**Crystals of space group Cm that contain phosphorus and their calculated Poisson's ratio and estimated Vickers hardness**

The table below lists the Poisson's ratio and estimated Vickers hardness of 7 crystals of space group Cm that contain phosphorus. All values were calculated with r2SCAN in the unnamed plane-wave code.

| crystal | Poisson's ratio | estimated Vickers hardness (GPa) |
|---|---|---|
| In4SbAsP2 | 0.29 | 4.3 |
| AlGaIn2AsP3 | 0.27 | 6.2 |
| Al4SbAsP2 | 0.26 | 6.6 |
| Ga4SbAsP2 | 0.23 | 7.2 |
| Al2B4Sb2As3P | 0.20 | 11.3 |
| AlB2SbAsP | 0.20 | 11.5 |
| B4SbAsP2 | 0.14 | 20.1 |

Looking down the table, one sees that the estimated Vickers hardness mostly runs opposite to the Poisson's ratio: crystals with a higher Poisson's ratio usually have a lower estimated Vickers hardness. The Poisson's ratio goes up at some steps and down at others in the series B4SbAsP2 0.14, Al4SbAsP2 0.26, Ga4SbAsP2 0.23, In4SbAsP2 0.29, in which one element moves down its group while the rest stays the same.